## Calculated effective electron mass and effective hole mass for crystals that contain oxygen

This table lists the effective electron mass and effective hole mass of 7 crystals that contain oxygen. The values were calculated with PBEsol in GPAW with local orbitals. The crystal structures had been relaxed with PBE before these calculations. The calculations did not produce the mean atomic mass. It was worked out from the formula.

\begin{tabular}{lrrr}
\hline
crystal & electron mass (mₑ) & hole mass (mₑ) & mean atomic mass (u) \\
\hline
Ge2CSO (Cc) & 0.4 & 1.54 & 41 \\
NaLiZrMoO6 (R3) & 1.5 & 2.72 & 31 \\
ZnBe3O4 (Amm2) & 0.5 & 1.30 & 20 \\
WMoPb4O10 (Cm) & 1.2 & 2.46 & 79 \\
TiGe2SnO6 (R3m) & 1.4 & 2.21 & 41 \\
SiGe2SnO8 (C2) & 0.6 & 3.48 & 35 \\
KAs4IO6 (P6/mmm) & 0.4 & 1.05 & 47 \\
\hline
\end{tabular}

The effective electron mass and the effective hole mass seem to rise together. There may be exceptions to this. One exception can be seen when TiGe2SnO6 is compared with SiGe2SnO8. TiGe2SnO6 has the larger effective electron mass, 1.4 mₑ against 0.6 mₑ. But its effective hole mass is smaller, 2.21 mₑ against 3.48 mₑ. Calculations of this kind do not show whether all of these crystals can be made. Some of them exist only on paper.